### Calculated maximum atomic spin moment and band gap on the k-point mesh for crystals that contain potassium

The rows hold 7 crystals that contain potassium. Their maximum atomic spin moment and band gap on the k-point mesh are calculated values, obtained with PBE+U in VASP. A gap below 0.1 eV counts as zero.

| crystal | max. spin moment of an atom (μB) | gap on the k-point mesh (eV) |
|---|---|---|
| KZn3FeF9 (P-6c2) | 3.8 | 1.9 |
| KCrAsO4 (Pna2_1) | 3.7 | 2.0 |
| KCrGe3O8 (P-1) | 2.9 | 2.5 |
| KTiCr2F11 (C2/m) | 2.9 | 2.5 |
| KNaVF5 (Cmcm) | 1.9 | 2.6 |
| K3MgNi2F9 (P4/mmm) | 1.9 | 4.7 |
| K2NiSe2O6 (R-3m) | 1.8 | 4.2 |

Crystals with a larger band gap on the k-point mesh tend to have a smaller maximum atomic spin moment. Compare K3MgNi2F9 with K2NiSe2O6. The band gap on the k-point mesh is 4.7 eV for K3MgNi2F9 and 4.2 eV for K2NiSe2O6. The maximum atomic spin moment is 1.9 μB and 1.8 μB. So K3MgNi2F9 has the larger band gap on the k-point mesh and yet the larger maximum atomic spin moment. Split the table. The 3 crystals that contain chromium average 2.3 eV in band gap on the k-point mesh, the remaining ones 3.4 eV. K3MgNi2F9 has the largest band gap on the k-point mesh in the table, 4.7 eV. KZn3FeF9 has the smallest band gap on the k-point mesh, 1.9 eV.